## Crystals that contain selenium: calculated mean nearest-neighbour distance, density and band gap

This table gives the mean nearest-neighbour distance, density and band gap for 8 crystals that contain selenium. The values come from calculations with PBEsol+U, done in Quantum ESPRESSO 7.5.

| crystal | structure | mean nearest-neighbour distance (Å) | density (g/cm³) | band gap (eV) |
|---|---|---|---|---|
| ScCuSe2 | I-42d | 2.465 | 4.63 | 1.455 |
| MgZn3Se4 | P-4m2 | 2.462 | 4.78 | 1.542 |
| BaTiSe3 | P3m1 | 2.707 | 5.32 | 0.657 |
| InCuSe2 | P6_3/mmc | 2.374 | 5.32 | 0.261 |
| Zn3CdSe4 | P-4m2 | 2.471 | 5.45 | 0.978 |
| AlHgSbSe | R3m | 2.546 | 6.17 | 0.000 |
| ZnHgSe2 | P3m1 | 2.507 | 6.87 | 0.000 |
| ZnHg3Se4 | Amm2 | 2.559 | 7.49 | 0.000 |

Among the crystals, 3 contain mercury. Their mean band gap is 0.000 eV, against 0.979 eV for the rest. In most cases, a higher density goes with a smaller band gap. Zn3CdSe4 and InCuSe2 go against this tendency. The density of Zn3CdSe4 is higher, 5.45 g/cm³ against 5.32 g/cm³. Yet its band gap is larger, 0.978 eV against 0.261 eV.